## Crystals of space group C2: shear modulus, maximum zone-centre phonon frequency without LO shift and volume per atom

This table covers 10 crystals of space group C2. For each one it gives the shear modulus, maximum zone-centre phonon frequency without LO shift and volume per atom. We calculated these with SevenNet-0, using SevenNet.

| crystal | shear modulus (GPa) | max. phonon at Γ, no LO shift (cm⁻¹) | volume per atom (Å³) |
|---|---|---|---|
| Ta2Si3Ge | 61.5 | 310 | 15.27 |
| Al8Cu3Ir | 6.0 | 310 | 15.12 |
| Si2SnCO8 | 29.5 | 1125 | 12.81 |
| Sc4N3F3 | 45.0 | 641 | 13.00 |
| ZrHfN2 | 96.2 | 499 | 12.00 |
| ZrTaSi2Ge2 | 51.6 | 285 | 16.44 |
| Mg10GaBi | 7.2 | 217 | 22.99 |
| Sr5Zr3Si8 | 28.1 | 372 | 23.89 |
| Si3CO8 | 47.8 | 1146 | 12.39 |
| Li2Ga2TeSe3 | 11.8 | 298 | 25.65 |

In the table, the maximum zone-centre phonon frequency without LO shift ranges from 217 cm⁻¹ for Mg10GaBi to 1146 cm⁻¹ for Si3CO8. So Si3CO8 has the highest maximum zone-centre phonon frequency without LO shift and Mg10GaBi the lowest maximum zone-centre phonon frequency without LO shift. Crystals with a larger volume per atom mostly have a lower maximum zone-centre phonon frequency without LO shift. This is a trend, not a strict rule. Si2SnCO8 does not fit the trend when compared with ZrHfN2. It has the larger volume per atom of the two (12.81 Å³ and 12.00 Å³). However, its maximum zone-centre phonon frequency without LO shift is higher (1125 cm⁻¹ and 499 cm⁻¹). Compare Si2SnCO8 and Sc4N3F3. Their volume per atom is nearly equal, at 12.81 Å³ and 13.00 Å³. Their maximum zone-centre phonon frequency without LO shift differs clearly, at 1125 cm⁻¹ and 641 cm⁻¹.